# Table of density of states near the Fermi level and Fermi velocity for crystals that contain ruthenium

This table holds calculated density of states near the Fermi level and Fermi velocity for 7 crystals that contain ruthenium. I ran the calculations in SIESTA at the PBE level. Before the calculations, the crystal structures had been relaxed with PBEsol. The mean atomic mass in the table is not a calculated result. It follows from the formula.

<table>
<tr><th>crystal</th><th>structure</th><th>DOS within 0.2 eV of the Fermi level (states/eV per atom)</th><th>mean Fermi velocity (×10⁵ m/s)</th><th>mean atomic mass (u)</th></tr>
<tr><td>CoRu3</td><td>Pmm2</td><td>1.0</td><td>3.9</td><td>90.54</td></tr>
<tr><td>TaVRu2</td><td>P4/mmm</td><td>0.9</td><td>3.6</td><td>108.51</td></tr>
<tr><td>TiNbRu2</td><td>P4/mmm</td><td>0.8</td><td>3.5</td><td>85.73</td></tr>
<tr><td>TiCuRu2</td><td>P4/mmm</td><td>1.1</td><td>3.3</td><td>78.39</td></tr>
<tr><td>TiInRu2</td><td>P4/mmm</td><td>0.7</td><td>3.1</td><td>91.21</td></tr>
<tr><td>AlRuN2</td><td>R-3m</td><td>0.6</td><td>2.8</td><td>39.02</td></tr>
<tr><td>Ti2CuRu</td><td>P4mm</td><td>0.9</td><td>2.8</td><td>65.09</td></tr>
</table>

Where the mean atomic mass is higher, the Fermi velocity tends to be higher too. The tendency does not hold for TiInRu2 and TiNbRu2. The mean atomic mass of TiInRu2 is higher (91.21 u against 85.73 u), but its Fermi velocity (3.1 ×10⁵ m/s) is lower than that of TiNbRu2 (3.5 ×10⁵ m/s). With a mean atomic mass of 90.54 u for CoRu3 and 91.21 u for TiInRu2, the two are close in mean atomic mass. Their Fermi velocity, however, is 3.9 ×10⁵ m/s and 3.1 ×10⁵ m/s.